Computed effective hole mass and band gap, crystals that contain calcium

For 6 crystals that contain calcium I calculated the effective hole mass and band gap with LDA, using SIESTA. The results are in the table. I did not relax the structures with the method used for these numbers. They were relaxed with r2SCAN first. The mean atomic mass needs no calculation beyond the formula itself. With LDA, calculated band gaps tend to come out smaller than measured band gaps.

| crystal | structure | hole mass (mₑ) | band gap (eV) | mean atomic mass (u) |
|---|---|---|---|---|
| Sr2Ca2BiSbO | I4mm | 0.210 | 0.9 | 86 |
| CaZn2O3 | P3m1 | 1.065 | 1.0 | 36 |
| CaHf2PbO6 | Amm2 | 0.646 | 3.2 | 70 |
| CaZrO3 | P4mm | 1.587 | 3.2 | 36 |
| SrCaC2O6 | Pmc2_1 | 3.785 | 4.7 | 25 |
| CaMg4PbS6O24 | P-3 | 4.517 | 4.8 | 26 |

Of all entries, CaMg4PbS6O24 comes out with the largest band gap (4.8 eV). The smallest band gap is that of Sr2Ca2BiSbO, at 0.9 eV. As a rule in this table, a larger band gap goes together with a larger effective hole mass. CaHf2PbO6 and CaZn2O3 go against this. CaHf2PbO6 has the larger band gap of the two, 3.2 eV compared with 1.0 eV, but its effective hole mass, 0.646 mₑ, is smaller than the 1.065 mₑ of CaZn2O3.